For 19 crystals of space group Fmmm, the table shows the shear modulus and Debye temperature. These were obtained from PET-OMat-S calculations in UPET 0.3.1. The mean atomic mass depends only on the formula, not on the calculations.

| crystal | mean atomic mass (u) | shear modulus (GPa) | elastic Debye temperature (K) |
|---|---|---|---|
| ScAlIn2N4 | 44.70 | 107.34 | 597.7 |
| Fe4Ni | 56.41 | 58.86 | 397.0 |
| Mn7FeNi8 | 56.87 | 42.50 | 342.3 |
| Mn5Fe4Co6Ni | 56.90 | 103.47 | 512.4 |
| MnFe3Co2Ni2 | 57.22 | 59.57 | 398.4 |
| Mn2Fe3Co7 | 57.50 | 111.65 | 514.9 |
| MnCo2 | 57.60 | 53.01 | 371.2 |
| Ta2NbAl9 | 58.14 | 90.80 | 506.8 |
| TaAl2Co | 73.46 | 33.20 | 275.2 |
| Co7Ir | 75.59 | 94.07 | 429.7 |
| Mn2Fe3Pd7 | 85.20 | 52.78 | 318.5 |
| PdPt3S4 | 102.49 | 30.51 | 232.3 |
| Nb6W | 105.90 | 24.39 | 204.1 |
| TaNb2 | 122.25 | 13.82 | 143.9 |
| ReMo2 | 126.04 | 108.53 | 379.6 |
| Rb2Bi3 | 159.58 | 6.37 | 97.3 |
| NbW6 | 170.85 | 121.20 | 346.9 |
| Ta6W | 181.36 | 42.30 | 204.3 |
| TaW4 | 183.26 | 115.35 | 327.3 |

Most crystals with a higher shear modulus also have a higher Debye temperature. The rule is not strict. NbW6 does not fit the pattern when set beside Ta2NbAl9. Its shear modulus is higher (121.20 GPa against 90.80 GPa). Its Debye temperature is lower (346.9 K against 506.8 K). Of all crystals in the table, NbW6 has the highest shear modulus, at 121.20 GPa. The lowest shear modulus belongs to Rb2Bi3, at 6.37 GPa.